# Crystals of space group C2/m and their computed volume per atom, Young's modulus and bulk modulus

The values of volume per atom, Young's modulus and bulk modulus below were calculated, not measured. They cover 8 crystals of space group C2/m and were obtained with PET-OMAD-S in UPET 0.3.1.

| crystal | volume per atom (Å³) | Young's modulus (GPa) | bulk modulus (GPa) |
|---|---|---|---|
| Ta6SiC5 | 11.872 | 376.57 | 270 |
| Y2Sc3N5 | 12.436 | 327.69 | 177 |
| Sc4GaInN6 | 11.128 | 302.96 | 203 |
| Cd2PdPt | 16.817 | 123.35 | 138 |
| Ge8TeSe7 | 22.008 | 81.80 | 61 |
| Sr2Nb2O7 | 17.570 | 64.49 | 82 |
| SrCaMg4Sb4 | 28.639 | 63.73 | 41 |
| Tl2BiSbS4 | 25.389 | 56.67 | 44 |

The volume per atom and the bulk modulus tend to move in opposite directions. One exception involves Ta6SiC5 and Sc4GaInN6. Of the two, Ta6SiC5 has the larger volume per atom, 11.872 Å³ to 11.128 Å³. Its bulk modulus, at 270 GPa, is higher than the 203 GPa of Sc4GaInN6. Of all entries, Ta6SiC5 has the highest bulk modulus (270 GPa). SrCaMg4Sb4 has the lowest (41 GPa).